For 9 sheets that contain molybdenum, the ionisation energy and minimum direct gap were obtained from r2SCAN+rVV10 calculations carried out in VASP, and the results are compiled below. The crystal structures had been relaxed beforehand with PBE+D3(BJ).

```
crystal,form,ionisation energy (eV),minimum direct gap (eV)
WMoS4,single layer,6.03,1.925
WMoO4,2 layers,6.71,1.768
MoTeSe,single layer,5.16,1.459
MoS2,"turned 180°, S over a hollow",5.62,1.882
MoSeS,single layer,5.77,1.783
MoTe2,"parallel, Te over Te",4.99,1.259
WMoSe4,single layer,5.42,1.647
MoSe2,"turned 180°, Se over Mo",5.28,1.624
MoTeS,2 layers,5.14,1.243
```

- As a general tendency, crystals whose ionisation energy is higher also have a larger minimum direct gap.
- This tendency is not followed by WMoO4 and MoS2. Although the ionisation energy of WMoO4 is higher (6.71 eV against 5.62 eV), its minimum direct gap of 1.768 eV is smaller than the 1.882 eV of MoS2.
- Averaged over the 3 crystals that contain tungsten, the ionisation energy amounts to 6.05 eV. The average over the rest of the table is 5.33 eV.